For 9 crystals of the CsCl type, the degree of spin polarisation near the Fermi level, Fermi velocity and maximum atomic spin moment were calculated with WC, using FLEUR, and are listed below. All calculations start from structures relaxed earlier with PBE.

```
crystal  degree of spin polarisation (%)  mean Fermi velocity (×10⁵ m/s)  max. spin moment of an atom (μB)
FeRu                                14.2                           3.750                               2.5
FeCo                                60.1                           3.427                               2.8
CoRu                                48.7                           3.141                               1.4
FePt                                79.8                           3.118                               3.0
MnCo                                82.0                           2.966                               2.8
NiPd                                58.4                           2.689                               0.8
CoSi                                55.4                           2.528                               0.5
SmCd                                85.0                           0.910                               5.7
DyZn                                87.9                           0.465                               4.7
```

In most cases, a higher Fermi velocity goes with a lower degree of spin polarisation near the Fermi level. Compared with CoSi, FePt has a higher Fermi velocity (3.118 ×10⁵ m/s against 2.528 ×10⁵ m/s) but a degree of spin polarisation near the Fermi level that is higher (79.8 % against 55.4 %). This pair runs against the tendency.